Below are elastic constant C44 and elastic constant C12 for 6 crystals of three elements. They come from calculations with PBE+rVV10L, carried out in VASP 6.6.1.

```
crystal  structure  C44 (GPa)  C12 (GPa)
Sc3GaGe      Pm-3m         20          3
Sc3GaSi      Pm-3m         23          4
Sc3GaC       Pm-3m         80         36
Zn2TeSe       P3m1         19         38
SiCO4        F-43m         98        152
Ti3InN4      Pm-3m        132        154
```

There is a tendency for elastic constant C44 and elastic constant C12 to go up together, with some exceptions. For Sc3GaSi and Zn2TeSe the order is different: Sc3GaSi has the higher elastic constant C44 (23 GPa versus 19 GPa), while its elastic constant C12 (4 GPa) is lower than that of Zn2TeSe (38 GPa). The highest elastic constant C12 in the table belongs to Ti3InN4 (154 GPa), the lowest to Sc3GaGe (3 GPa). Taking the 3 crystals that contain gallium separately, their mean elastic constant C12 comes to 14 GPa, while the others average 115 GPa.